**Computed volume per atom, formation energy and minimum direct gap of crystals that contain magnesium**

I calculated the volume per atom, formation energy and minimum direct gap of 12 crystals that contain magnesium with r2SCAN in the unnamed plane-wave code, and the results are in the table below.

```
crystal              volume per atom (Å³)  formation energy (eV/atom)  minimum direct gap (eV)
MgSiO3 (Pnma)                         8.1                     −2.8677                      7.0
Mg5Sn2O7 (C2/m)                      12.4                     −2.3294                      1.5
MgWO4 (I4_1/amd)                     12.7                     −2.5194                      5.0
Mg2ZnO3 (P6_3/mmc)                   11.1                     −2.4656                      3.1
MgCdO2 (P3m1)                        14.0                     −1.9702                      1.3
MgZn2CdO4 (Amm2)                     13.4                     −1.7729                      1.2
MgH2 (Pa-3)                           9.1                     −0.2277                      3.9
MgBi2O6 (C2/m)                       13.7                     −1.1969                      0.4
MgSnPb2Te4 (P2/m)                    32.1                     −0.5494                      0.6
MgZnO2 (Cmmm)                        12.3                     −2.2192                      2.6
Mg7ZnO8 (Cmmm)                        9.3                     −2.7936                      4.7
Mg3In2O5F2 (I4/mmm)                  13.1                     −2.1474                      2.0
```

Crystals with a higher formation energy mostly have a smaller minimum direct gap. MgH2 and Mg5Sn2O7 go against this. The formation energy of MgH2 is higher (−0.2277 eV/atom against −2.3294 eV/atom), but its minimum direct gap is larger than that of Mg5Sn2O7 (3.9 eV against 1.5 eV). Of all the crystals here, MgH2 has the highest formation energy (−0.2277 eV/atom), while MgSiO3 has the lowest (−2.8677 eV/atom).